Crystals of space group Pmn2_1: density, Young's modulus and minimum optical phonon frequency

We ran PET-MAD-S 1.6 calculations in UPET 0.3.1 for 13 crystals of space group Pmn2_1. The table shows the resulting density, Young's modulus and minimum optical phonon frequency. Note on the mass column: these values come from the formulas, not from the calculations.

| crystal | density (g/cm³) | Young's modulus (GPa) | min. optical phonon at Γ (cm⁻¹) | mean atomic mass (u) |
|---|---|---|---|---|
| IrBiS | 11.63 | 185.8 | 83.6 | 144.42 |
| IrSbS | 9.82 | 196.1 | 98.8 | 115.35 |
| PdPtGe2 | 11.39 | 141.6 | 63.0 | 111.69 |
| TaIrSi2 | 12.48 | 118.0 | 68.1 | 107.33 |
| IrAsS | 9.76 | 232.1 | 112.5 | 99.73 |
| RuWP2 | 10.32 | 216.6 | 96.3 | 86.71 |
| InCd2AgS4 | 4.78 | 37.7 | 29.3 | 71.97 |
| Zr2SiAs | 6.40 | 128.7 | 72.0 | 71.36 |
| LiBiPCl | 4.87 | 36.8 | 47.5 | 70.59 |
| ZnAg2SnS4 | 4.76 | 41.2 | 27.5 | 66.01 |
| TiWO4 | 7.59 | 295.2 | 117.2 | 49.28 |
| NbMoO4 | 6.15 | 239.4 | 102.3 | 42.14 |
| Li2AlCuN2 | 3.93 | 189.3 | 36.2 | 22.07 |

Where the Young's modulus is higher, the minimum optical phonon frequency is usually higher too. The tendency does not hold for Li2AlCuN2 compared with TaIrSi2. Li2AlCuN2 has the higher Young's modulus, 189.3 GPa against 118.0 GPa. Its minimum optical phonon frequency of 36.2 cm⁻¹ is still lower than the 68.1 cm⁻¹ of TaIrSi2. Of all entries, TiWO4 has the highest minimum optical phonon frequency, 117.2 cm⁻¹. ZnAg2SnS4 has the lowest one, 27.5 cm⁻¹.